Calculations with PBEsol in VASP gave the formation energy, net spin moment per atom, density and volume per atom of 9 crystals of space group R-3m. These values are collected in the table.

```
crystal     formation energy (eV/atom)  net moment per atom (μB)  density (g/cm³)  volume per atom (Å³)
Co3Pb2                          0.3193                       0.7           12.175                16.127
Fe6SiPb                         0.0360                       1.4            9.750                12.142
ZnFe2Co4Si                     -0.2711                       1.2            8.446                10.835
CrFe3                           0.0605                       1.4            8.411                10.835
ZnCoO2                         -0.9760                       0.8            6.899                 9.406
Al2Fe5                         -0.2214                       1.4            6.829                11.573
CrTlS2                         -0.5075                       0.0            6.347                20.962
TiVO4                          -2.5276                       0.2            5.074                 8.880
Li4Fe3CoS8                     -0.7611                       0.2            3.799                13.953
```

Crystals with a higher density mostly have a higher formation energy as well. ZnCoO2 is an exception. Its density is higher than that of CrTlS2, 6.899 g/cm³ against 6.347 g/cm³. Yet its formation energy is lower, -0.9760 eV/atom against -0.5075 eV/atom. The formation energy is highest for Co3Pb2 and lowest for TiVO4. The values are 0.3193 eV/atom and -2.5276 eV/atom.